The table below gives the maximum atomic spin moment and maximum shift of a host atom for 6 silicon vacancies, all of them calculated with LDA in VASP.

| crystal | crystal structure | defect | max. spin moment of an atom (μB) | max. shift of a host atom (Å) |
|---|---|---|---|---|
| MnCo2Si | Heusler | Si vacancy, cell of 31 atoms | 2.681 | 0.0 |
| TaAlSi2O8 | I-4m2 | Si vacancy (site 2 of 2), cell of 23 atoms | 0.821 | 1.3 |
| SiO2 | I-42d | Si vacancy, cell of 23 atoms | 0.719 | 0.3 |
| Si3N4 | I-43d | Si vacancy, cell of 27 atoms | 0.420 | 0.2 |
| Si5GeN8 | I-4 | Si vacancy (site 2 of 2), cell of 27 atoms | 0.414 | 0.2 |
| MgSiO3 | Pnma | Si vacancy, cell of 39 atoms | 0.376 | 0.3 |

I see no systematic connection between the maximum shift of a host atom and the maximum atomic spin moment in these data. The calculated maximum shift of a host atom is smallest for the Si vacancy in MnCo2Si, with 0.0 Å, and largest for the Si vacancy in TaAlSi2O8, with 1.3 Å.